## Computed change in volume per atom, maximum atomic spin moment and distance to the site's neighbours of selected point defects in crystals that contain oxygen

Calculations with PBEsol in Quantum ESPRESSO provide the change in volume per atom, maximum atomic spin moment and distance to the site's neighbours of the 17 point defects in crystals that contain oxygen compiled below.

| crystal | crystal structure | defect | change in volume (%) | max. spin moment of an atom (μB) | mean distance to neighbours (Å) |
|---|---|---|---|---|---|
| ZnHgO2 | P3m1 | P-doped, cell of 36 atoms | 2.988 | 0.19 | 2.32 |
| Al3GaO6 | R3 | Pb-doped, cell of 40 atoms | 3.488 | 0.14 | 2.27 |
| LaYO3 | P3m1 | Cd-doped, cell of 30 atoms | 0.483 | 0.10 | 2.26 |
| GeO2 | I4_1/amd | P-doped, cell of 30 atoms | 5.218 | 0.38 | 2.24 |
| BaSrHf2O6 | Cmmm | 8.33% N | 1.065 | 0.58 | 2.14 |
| Sr2HfTiO6 | I4/m | In-doped, cell of 40 atoms | 2.244 | 0.09 | 2.10 |
| YAlO3 | R32 | 8.33% N | 1.073 | 0.53 | 2.09 |
| ZrCrO3 | Pnma | 4.17% N | -2.375 | 2.86 | 2.07 |
| BaTiO3 | R3m | 16.7% N | 1.073 | 0.61 | 2.04 |
| ZrSiGeSnO8 | Pm | 6.25% N | 0.988 | 0.62 | 1.99 |
| Cu2GeO4 | I4_1/amd | Li-doped, cell of 28 atoms | -2.596 | 0.47 | 1.97 |
| BaSrTi2O6 | Amm2 | 16.7% N | 1.333 | 0.52 | 1.95 |
| LiInO | P4/mmm | 25% Co | 1.444 | 0.93 | 1.90 |
| SrFeCO2 | P4/mmm | 25% N | -1.311 | 1.98 | 1.83 |
| LiAuO2 | C2/c | 25% Co | -4.845 | 1.49 | 1.81 |
| SiGeN2O | P2_1 | 25% B | -3.940 | 0.19 | 1.55 |
| CoCO3 | R-3c | 12.5% B | -0.146 | 2.54 | 1.38 |

The distance to the site's neighbours of P-doped ZnHgO2, 2.32 Å, is the largest distance to the site's neighbours in the set. At the other end lies CoCO3 with 12.5% B, with 1.38 Å. The data show a tendency for the distance to the site's neighbours to be larger in crystals whose change in volume per atom is larger. LiInO with 25% Co and Cd-doped LaYO3 depart from this tendency. LiInO with 25% Co has the larger change in volume per atom (1.444 % against 0.483 %), yet its distance to the site's neighbours (1.90 Å) is smaller than that of Cd-doped LaYO3 (2.26 Å). BaSrTi2O6 with 16.7% N and ZrCrO3 with 4.17% N do not follow the tendency either. The change in volume per atom of BaSrTi2O6 with 16.7% N (1.333 %) is larger than that of ZrCrO3 with 4.17% N (-2.375 %), and the distance to the site's neighbours of BaSrTi2O6 with 16.7% N (1.95 Å) is nevertheless smaller than that of ZrCrO3 with 4.17% N (2.07 Å).